The table lists the work function, density of states near the Fermi level and surface energy of 6 films with (311) faces, calculated with r2SCAN in GPAW.

| crystal | crystal structure | film | work function (eV) | DOS within 0.2 eV of the Fermi level (states/eV per atom) | surface energy (J/m²) |
|---|---|---|---|---|---|
| Cu3Pt(311) | Cu3Au type | 6.6 Å | 4.8 | 0.36 | 1.908 |
| Mg(311) | fcc | 8.1 Å | 3.7 | 0.46 | 0.780 |
| Al2Pd(311) | antifluorite | 5.3 Å | 4.5 | 0.63 | 1.661 |
| InPt3(311) | Cu3Au type | 7.2 Å | 4.9 | 0.76 | 1.711 |
| Ni3Ge(311) | Cu3Au type | 4.3 Å | 4.8 | 1.00 | 2.042 |
| Ta(311) | bcc | 3.5 Å | 4.0 | 1.42 | 2.849 |

In this table, no clear link between the surface energy and the work function can be seen. For the work function, the extremes are InPt3(311) at 4.9 eV and Mg(311) at 3.7 eV.